Crystals that contain cobalt and their calculated basal-plane product of resistivity and mean free path, density and c-axis Drude plasma energy

For 6 crystals that contain cobalt, the basal-plane product of resistivity and mean free path, density and c-axis Drude plasma energy given below were obtained from PBEsol calculations performed with the unnamed plane-wave code.

```
crystal           basal-plane product of resistivity and mean free path (×10⁻¹⁶ Ω m²)  density (g/cm³)  c-axis Drude plasma energy (eV)
TiAlCoPt (P4mm)                                                                   7.6           10.065                            2.502
TiCoIr2 (P4mm)                                                                    8.3           15.084                            3.149
CoNiGe2 (P4/mmm)                                                                  9.1            8.945                            5.733
TiCoCu2 (P4mm)                                                                   11.2            8.026                            2.065
Ta2Al3Co (R-3m)                                                                  13.4            9.646                            3.674
Al4Co (I4/m)                                                                     15.2            3.994                            6.351
```

The density is highest for TiCoIr2 (15.084 g/cm³) and lowest for Al4Co (3.994 g/cm³). In general, a larger basal-plane product of resistivity and mean free path is accompanied by a lower density. Not all crystals follow this pattern. The basal-plane product of resistivity and mean free path is larger for TiCoIr2 (8.3 ×10⁻¹⁶ Ω m²) than for TiAlCoPt (7.6 ×10⁻¹⁶ Ω m²), whereas the density of TiCoIr2 (15.084 g/cm³) is higher than that of TiAlCoPt (10.065 g/cm³). Separating the 3 crystals that contain titanium from the others gives mean values of the density of 11.058 g/cm³ and 7.528 g/cm³, respectively.